**A comparison of surface energy and mean nearest-neighbour distance among films with (110) faces that contain oxygen**

For 9 films with (110) faces that contain oxygen, the surface energy and mean nearest-neighbour distance were calculated with rigid-ion Morse using LAMMPS 22 Jul 2025, and the results are collected in the following table.

```
crystal        crystal structure    film  surface energy (J/m²)  mean nearest-neighbour distance (Å)
Li2O(110)           antifluorite   8.2 Å                  0.930                                 1.97
Li2SiO3(110)              Cmc2_1   4.7 Å                  1.002                                 1.70
Mg3ZnO4(110)              P4/mmm   6.4 Å                  1.080                                 2.10
Ca2Ge3O8(110)               C2/m  15.4 Å                  1.308                                 1.87
SiO2(110)                 C222_1   4.4 Å                  1.311                                 1.59
Mg4ZnO5(110)                I4/m  14.2 Å                  1.639                                 2.06
SnO2(110)                 rutile  13.5 Å                  1.901                                 2.01
MgO(110)               rock salt  12.0 Å                  2.017                                 2.08
SnSiO4(110)             I4_1/amd  11.6 Å                  2.135                                 1.69
```

No clear relation between the surface energy and the mean nearest-neighbour distance is apparent in this table. Among all entries, the largest mean nearest-neighbour distance is found for Mg3ZnO4(110) and the smallest mean nearest-neighbour distance for SiO2(110), with values of 2.10 Å and 1.59 Å respectively.